PBE calculations in FLEUR MaX-R8.1 gave the band gaps listed here for 12 crystals of three elements. Each structure was first relaxed with LDA. Mean atomic mass comes from the formula, not from the calculations.

```
crystal                band gap (eV)  mean atomic mass (u)
HfTi5N6 (C2/m)                   0.0                  41.8
Fe2CoNi (P4/mmm)                 0.0                  57.3
NbWSi4 (C2/m)                    0.0                  64.8
CdSiSb2 (P3m1)                   0.0                  96.0
NiGeAs (half-Heusler)            0.0                  68.7
Al2AsP (P-4m2)                   1.2                  40.0
ZrGeO4 (Cmmm)                    1.5                  38.0
GaInO3 (R3c)                     2.0                  46.5
ZrTi3O8 (Cmmm)                   2.1                  30.2
Mg4CdO5 (Immm)                   2.5                  29.0
Ga3AlN4 (Cm)                     2.6                  36.5
ZrHfO4 (Pmmn)                    4.2                  55.6
```

The band gap mostly falls as the mean atomic mass rises: a higher mean atomic mass tends to come with a smaller band gap. The trend fails for ZrHfO4 against ZrGeO4. With the higher mean atomic mass (55.6 u against 38.0 u), ZrHfO4 has the larger band gap (4.2 eV against 1.5 eV). A further exception concerns GaInO3 and Al2AsP. Although the mean atomic mass of GaInO3 is higher (46.5 u against 40.0 u), its band gap is larger (2.0 eV against 1.2 eV). Mean band gap: 2.5 eV for the 5 crystals that contain oxygen, 0.5 eV for the rest.